The table below lists the band gap and formation energy of 8 crystals of space group Pmm2 that contain oxygen, all calculated with PBEsol in VASP.

```
crystal    band gap (eV)  formation energy (eV/atom)
InCuSn2O6          0.000                       -1.23
YCuTeO             0.000                       -1.48
TaRuPb2O6          0.000                       -1.70
TaGeSn2O8          0.000                       -1.86
ZrHfGe2O6          1.387                       -2.38
ScZr2AuO6          1.453                       -2.68
Zr3NbO8            0.000                       -3.26
SrCaHf2O6          3.843                       -3.43
```

On the whole, the formation energy and the band gap move in opposite directions: a higher formation energy tends to come with a smaller band gap. The trend breaks for ZrHfGe2O6 and Zr3NbO8. ZrHfGe2O6 has a formation energy of -2.38 eV/atom and Zr3NbO8 one of -3.26 eV/atom, yet the band gap is 1.387 eV for ZrHfGe2O6 and 0.000 eV for Zr3NbO8, so larger for ZrHfGe2O6. The mean formation energy is -2.77 eV/atom for the 3 crystals that contain zirconium and -1.94 eV/atom for all other crystals in the table.